This screening covers 16 films with (010) faces that contain oxygen. For each crystal, the minimum direct gap and electron affinity were computed at the LAK level using VASP. Before these calculations, all structures had been relaxed with r2SCAN.

```
crystal       crystal structure    film  minimum direct gap (eV)  electron affinity (eV)
RbO(010)                   Immm  11.9 Å                     1.54                   1.231
AlAgO2(010)              Pna2_1   6.9 Å                     1.59                   4.713
HfO2(010)                P2_1/c  10.3 Å                     2.05                   1.868
NbVO5(010)                   Cm   9.3 Å                     2.17                   4.940
HfGeO4(010)                Cmmm  13.3 Å                     2.19                   5.535
MgZn2O3(010)               Imm2  19.4 Å                     2.23                   4.169
SiO2(010)                    Cc  13.1 Å                     2.27                   4.385
TiGeO4(010)                Cmmm   6.5 Å                     2.37                   5.895
SnSiO4(010)                Cmmm  12.9 Å                     2.46                   5.198
NaNO2(010)                 Imm2  10.8 Å                     2.46                   4.268
SiGeO4(010)                  Pc  21.2 Å                     3.50                   4.872
Ta2O5(010)                 Cmmm   6.6 Å                     3.52                   3.294
PbSO3(010)               P2_1/m   5.4 Å                     3.77                   2.716
MgHf2O5(010)               Cmcm  10.3 Å                     3.80                   3.706
Mg5ZnO6(010)               Cmmm  12.7 Å                     4.12                   1.631
ZrHfO4(010)                Pmmn   7.1 Å                     4.15                   2.121
```

Of all crystals listed, ZrHfO4(010) has the largest minimum direct gap (4.15 eV). RbO(010) has the smallest minimum direct gap (1.54 eV). Knowing the minimum direct gap of a crystal in this table does not help predict its electron affinity.